Table of change in volume per atom and distance to the site's neighbours for gallium-doped crystals

Listed below are 9 gallium-doped crystals with their change in volume per atom and distance to the site's neighbours. All values were computed with PBEsol using VASP 6.6.1.

```
crystal  crystal structure                                                             defect  change in volume (%)  mean distance to neighbours (Å)
HgSiN2                 R3m                                         Ga-doped, cell of 28 atoms                  1.04                            1.835
Mg4TeO7              F-43m                                         Ga-doped, cell of 24 atoms                  1.34                            1.858
ZnCdO2                 R3m                                         Ga-doped, cell of 28 atoms                 -2.02                            1.871
MgZnO2          I2_12_12_1  Ga-doped, −1% biaxial strain in the (100) plane, cell of 32 atoms                  0.75                            1.893
ZnHgSeS               P3m1                                         Ga-doped, cell of 36 atoms                  1.21                            2.453
ZnTe              wurtzite                                         Ga-doped, cell of 36 atoms                  1.25                            2.721
LiZn3             P6_3/mmc                                         Ga-doped, cell of 24 atoms                  1.39                            2.726
Ag3Au             P6_3/mmc                                         Ga-doped, cell of 24 atoms                 -0.30                            2.853
PbSe             rock salt                                         Ga-doped, cell of 32 atoms                 -1.63                            2.895
```

At the two ends of the range in change in volume per atom stand Ga-doped LiZn3, with 1.39 %, and Ga-doped ZnCdO2, with -2.02 %. The data give no clear trend of change in volume per atom with distance to the site's neighbours. Ga-doped ZnCdO2 and Ga-doped MgZnO2 are close in distance to the site's neighbours, at 1.871 Å and 1.893 Å, yet well apart in change in volume per atom, at -2.02 % and 0.75 %.